**Calculated density of states near the Fermi level and work function of films that contain titanium**

Listed below are the density of states near the Fermi level and work function of 8 films that contain titanium, as calculated using LDA and the CP2K 2026.2 code. All structures used here were relaxed beforehand with PBEsol.

| crystal | crystal structure | film | DOS within 0.2 eV of the Fermi level (states/eV per atom) | work function (eV) |
|---|---|---|---|---|
| ZrTi5N6(100) | C2/m | 12.8 Å | 0.412 | 3.4 |
| TiO(10-11) | P-62m | 9.5 Å | 0.472 | 3.7 |
| Ti2VCN2(11-20) | P3m1 | 8.9 Å | 0.414 | 3.9 |
| TiMoSi2(100) | Imm2 | 9.2 Å | 0.548 | 4.1 |
| TiSi2(100) | Fddd | 6.0 Å | 0.708 | 4.2 |
| TiAl(110) | Pmmm | 4.7 Å | 1.308 | 4.2 |
| Ti2Sn(11-20) | P6_3/mmc | 7.0 Å | 1.319 | 4.5 |
| Ti9Se2O7(10-11) | – | 7 Å, Se at the surface | 0.707 | 4.6 |

The density of states near the Fermi level ranges from 0.412 states/eV per atom for ZrTi5N6(100) to 1.319 states/eV per atom for Ti2Sn(11-20). The data suggest that the density of states near the Fermi level is generally higher in crystals whose work function is larger. Not all crystals follow this pattern. The work function is larger for Ti9Se2O7(10-11) (4.6 eV) than for TiAl(110) (4.2 eV), whereas the density of states near the Fermi level of Ti9Se2O7(10-11) (0.707 states/eV per atom) is lower than that of TiAl(110) (1.308 states/eV per atom).